## Selenium vacancies: defect formation energy and maximum gap near the Fermi level

Calculated values of defect formation energy and maximum gap near the Fermi level for 9 selenium vacancies follow. Method: PBEsol, program: GPAW 26.7.0.

| crystal | crystal structure | defect | defect formation energy (eV) | max. gap near the Fermi level (eV) |
|---|---|---|---|---|
| Zn2Cd2SeS3 | P3m1 | Se vacancy, cell of 31 atoms | 3.7 | 1.3 |
| VAlSe4 | I-4 | Se vacancy, cell of 29 atoms | 2.4 | 0.4 |
| Mo4Se7S | – | Se vacancy (site 1 of 3), sheet, cell of 35 atoms | 2.6 | 1.1 |
| Cd4Se3S | P-43m | Se vacancy, cell of 31 atoms | 2.9 | 1.4 |
| ZnSe2 | Pa-3 | Se vacancy, cell of 23 atoms | 0.4 | 0.7 |
| PtSnSe4 | – | Se vacancy (next to 1 Pt and 2 Sn), sheet, cell of 35 atoms | 1.5 | 0.5 |
| Cd3Se2S | P3m1 | Se vacancy (site 1 of 4), cell of 35 atoms | 2.6 | 0.9 |
| Cd2SeS | P-4m2 | Se vacancy, cell of 31 atoms | 2.8 | 1.4 |
| ZnCd2TeSe2 | Cm | Se vacancy (next to 1 Cd and 3 Zn), cell of 35 atoms | 2.8 | 0.8 |

The 5 crystals that contain sulfur have a mean maximum gap near the Fermi level of 1.2 eV, the others one of 0.6 eV. The maximum gap near the Fermi level and the defect formation energy tend to increase together across the table. Compare the Se vacancy in Mo4Se7S with the Se vacancy in ZnCd2TeSe2: maximum gap near the Fermi level 1.1 eV and 0.8 eV, defect formation energy 2.6 eV and 2.8 eV. Here the larger maximum gap near the Fermi level comes with the lower defect formation energy. All defects are taken as neutral, and the energies refer to atoms exchanged with the pure elements.